A look at electron affinity, ionisation energy and band gap in films that contain oxygen

The table below lists the electron affinity, ionisation energy and band gap of 8 films that contain oxygen, all calculated with LDA in SIESTA 5.4.2. The crystal structures were relaxed beforehand with PBE, a different method from the one used for these values.

| crystal | crystal structure | film | electron affinity (eV) | ionisation energy (eV) | band gap (eV) |
|---|---|---|---|---|---|
| ZrTiPb2O6(010) | Amm2 | 8.0 Å | 2.8 | 5.292 | 2.463 |
| MgO(11-20) | P6_3/mmc | 3.5 Å | 2.5 | 5.724 | 3.236 |
| MgZnO2(11-20) | P3m1 | 6.6 Å | 3.7 | 6.042 | 2.295 |
| CaZrO3(100) | Pnma | 11.6 Å | 2.4 | 6.217 | 3.847 |
| ScAlO3(001) | Pnma | 9.9 Å | 3.2 | 6.624 | 3.471 |
| HfO2(100) | Pca2_1 | 7.9 Å | 3.4 | 7.280 | 3.883 |
| SnSiO4(100) | P-42_1m | 4.5 Å | 5.8 | 8.125 | 2.374 |
| SiO2(0001) | P3_221 | 5.5 Å | 5.1 | 8.603 | 3.484 |

No crystal in the table exceeds the electron affinity of SnSiO4(100), at 5.8 eV, and none falls below that of CaZrO3(100), at 2.4 eV. Look down the table and a trend appears: crystals whose ionisation energy is higher usually have an electron affinity that is larger. Not every crystal fits. CaZrO3(100) has an ionisation energy of 6.217 eV and ZrTiPb2O6(010) one of 5.292 eV, so the ionisation energy of CaZrO3(100) is higher. Yet the electron affinity of CaZrO3(100) is smaller: 2.4 eV against 2.8 eV.